**Crystals of space group F-43m that contain oxygen and their bulk modulus, transverse speed of sound and volume per atom**

Listed here are 11 crystals of space group F-43m that contain oxygen with their bulk modulus, transverse speed of sound and volume per atom, each obtained from a rigid-ion Morse calculation in LAMMPS.

| crystal | bulk modulus (GPa) | transverse speed of sound (km/s) | volume per atom (Å³) |
|---|---|---|---|
| MgAl4CoO8 | 209.24 | 4.50 | 9.4 |
| MgSc4ZnO8 | 162.89 | 4.29 | 11.9 |
| Ni4SiGeO8 | 191.52 | 4.18 | 9.8 |
| BaSrZrTiO6 | 171.09 | 3.99 | 13.4 |
| BaSrZrSnO6 | 165.86 | 3.92 | 14.2 |
| ZnCr4CoO8 | 188.20 | 3.84 | 10.5 |
| CaMgCr4O8 | 172.49 | 3.30 | 11.4 |
| CaCr4CoO8 | 171.02 | 3.18 | 11.4 |
| ZrSiO4 | 106.23 | 2.95 | 24.4 |
| Zn4SiSnO8 | 154.18 | 2.92 | 10.5 |
| GeSnO4 | 93.01 | 2.67 | 24.7 |

As a rule, a larger volume per atom goes along with a lower bulk modulus in this table. Against this trend, BaSrZrTiO6 has a larger volume per atom than Zn4SiSnO8 (13.4 Å³ and 10.5 Å³), but its bulk modulus of 171.09 GPa is higher than the 154.18 GPa of Zn4SiSnO8.

On average, the volume per atom comes to 17.3 Å³ for the 3 crystals that contain zirconium, against 12.4 Å³ for the rest. For volume per atom, the range runs from 9.4 Å³ for MgAl4CoO8 up to 24.7 Å³ for GeSnO4.